For 12 point defects in crystals that contain zinc, the table gives outward shift of the neighbours, maximum shift of a host atom and defect formation energy. The values come from PET-OMAD-S calculations run in UPET.

\begin{tabular}{lrrrrr}
\hline
crystal & crystal structure & defect & mean outward shift of neighbours (Å) & max. shift of a host atom (Å) & defect formation energy (eV) \\
\hline
ZnAl4Pd & R-3m & Pd-on-Zn antisite, cell of 24 atoms & 0.0 & 0.040 & -1.894 \\
ZnCu2SiSe4 & I-4 & Zn-on-Cu antisite (site 2 of 2), cell of 32 atoms & 0.1 & 0.067 & -0.159 \\
SrZn2Sb2 & P-3m1 & Sr vacancy, cell of 29 atoms & -0.1 & 0.102 & 3.433 \\
CaZn2Sb2 & P-3m1 & Zn vacancy, cell of 29 atoms & -0.1 & 0.186 & 1.067 \\
LaYZn5Pd5 & P3m1 & Pd vacancy (next to 6 Pd and 2 Zn), cell of 35 atoms & -0.1 & 0.203 & 1.588 \\
MgZnCd2O4 & Pm & Zn-on-Cd antisite (site 2 of 2), cell of 32 atoms & -0.2 & 0.219 & -0.832 \\
ZnGeP2 & P-4m2 & Ge vacancy, cell of 31 atoms & -0.2 & 0.262 & 3.800 \\
Zn2Cd2SeS3 & P3m1 & S vacancy (site 2 of 3), cell of 31 atoms & -0.3 & 0.478 & 2.559 \\
ZnS & P6\_3mc & S vacancy (site 1 of 3), cell of 35 atoms & -0.2 & 0.602 & 2.016 \\
Mg2Zn2SeS3 & P3m1 & Se vacancy, cell of 31 atoms & -0.2 & 0.615 & 3.551 \\
Zn3SeS2 & C222\_1 & S vacancy (site 2 of 2), cell of 23 atoms & -0.1 & 0.666 & 3.628 \\
ZnCd5Se3S3 & P3m1 & Se vacancy (site 2 of 3), cell of 47 atoms & -0.5 & 0.892 & 2.512 \\
\hline
\end{tabular}

Of all entries, the Se vacancy in ZnCd5Se3S3 has the largest maximum shift of a host atom (0.892 Å) and the Pd-on-Zn antisite in ZnAl4Pd the smallest (0.040 Å). On the whole, outward shift of the neighbours runs against maximum shift of a host atom: where the maximum shift of a host atom is larger, the outward shift of the neighbours tends to be smaller. The S vacancy in Zn3SeS2 and the Zn-on-Cd antisite in MgZnCd2O4 go against this: the S vacancy in Zn3SeS2 has the larger maximum shift of a host atom of the two (0.666 Å against 0.219 Å), yet its outward shift of the neighbours is larger, −0.1 Å against −0.2 Å.

These are neutral defects, and their energies take the pure elements as the source and sink of atoms.